# Density and volume per atom for a set of crystals that contain tantalum

With PBE in VASP, the density and volume per atom were calculated for 7 crystals that contain tantalum. The table collects the results. Mean atomic masses are derived from the formulas and do not come from the calculations. Densities here are usually slightly too low, because PBE gives volumes slightly larger than measured.

\begin{tabular}{lrrr}
\hline
crystal & mean atomic mass (u) & density (g/cm³) & volume per atom (Å³) \\
\hline
Ta2Bi2O (P4/mmm) & 159.2 & 9.5 & 27.8 \\
Ta4IrGe (F-43m) & 164.8 & 15.0 & 18.3 \\
Ta3F2 (R-3c) & 116.2 & 12.6 & 15.3 \\
ZrTa3 (P6\_3/mmc) & 158.5 & 12.8 & 20.6 \\
TaN (zinc blende) & 97.5 & 12.0 & 13.5 \\
CsTaSb2 (P6\_3/mmc) & 139.3 & 7.2 & 32.1 \\
TaRu2 (I4/mmm) & 127.7 & 13.5 & 15.7 \\
\hline
\end{tabular}

On the whole, mean atomic mass follows volume per atom: where the volume per atom is larger, the mean atomic mass tends to be higher. One exception is CsTaSb2: its volume per atom is larger than that of Ta4IrGe (32.1 Å³ against 18.3 Å³), yet its mean atomic mass is lower, at 139.3 u against 164.8 u.